Substitution energy, change in volume per atom, distance to the site's neighbours and gap between filled and empty levels of point defects in crystals that contain zinc

Unnamed-code calculations with r2SCAN supplied the substitution energy, change in volume per atom, distance to the site's neighbours and gap between filled and empty levels of the 9 point defects in crystals that contain zinc tabulated below.

<table>
<tr><th>crystal</th><th>crystal structure</th><th>defect</th><th>substitution energy (eV)</th><th>change in volume (%)</th><th>mean distance to neighbours (Å)</th><th>gap between filled and empty levels (eV)</th></tr>
<tr><td>MgZn4CdO6</td><td>Cm</td><td>Al-doped, cell of 24 atoms</td><td>-2.644</td><td>-0.233</td><td>1.8104</td><td>0.000</td></tr>
<tr><td>MgZn5O6</td><td>P3m1</td><td>Al-doped, cell of 36 atoms</td><td>-2.604</td><td>-0.010</td><td>1.7955</td><td>0.000</td></tr>
<tr><td>ZnSnP2</td><td>I-42d</td><td>Lu-doped, cell of 40 atoms</td><td>-0.853</td><td>0.638</td><td>2.6267</td><td>0.000</td></tr>
<tr><td>ZnGeN2</td><td>Pna2_1</td><td>Sn-doped, cell of 32 atoms</td><td>1.253</td><td>2.244</td><td>2.0356</td><td>1.994</td></tr>
<tr><td>ZnCN2</td><td>I-42d</td><td>Se-doped, cell of 32 atoms</td><td>2.533</td><td>5.010</td><td>1.9208</td><td>1.282</td></tr>
<tr><td>ZnS</td><td>zinc blende</td><td>Sn-doped, cell of 32 atoms</td><td>2.632</td><td>3.638</td><td>2.7182</td><td>1.469</td></tr>
<tr><td>Zn3Al2SnO8</td><td>Cm</td><td>Ga-doped, cell of 28 atoms</td><td>2.938</td><td>1.151</td><td>1.9283</td><td>2.210</td></tr>
<tr><td>InGaZnO4</td><td>R3m</td><td>N-doped, cell of 28 atoms</td><td>5.335</td><td>0.569</td><td>2.1422</td><td>0.000</td></tr>
<tr><td>Mg2ZnO3</td><td>P2/m</td><td>Au-doped, cell of 48 atoms</td><td>5.340</td><td>2.038</td><td>2.2808</td><td>0.503</td></tr>
</table>

A larger change in volume per atom goes, on the whole, with a larger gap between filled and empty levels. Se-doped ZnCN2 runs against this tendency: its change in volume per atom of 5.010 % is larger than that of Ga-doped Zn3Al2SnO8 (1.151 %), yet its gap between filled and empty levels, 1.282 eV, is smaller than the 2.210 eV of Ga-doped Zn3Al2SnO8. Split by whether they contain magnesium, the crystals give mean gaps between filled and empty levels of 0.168 eV for the 3 that do and 1.159 eV for the others.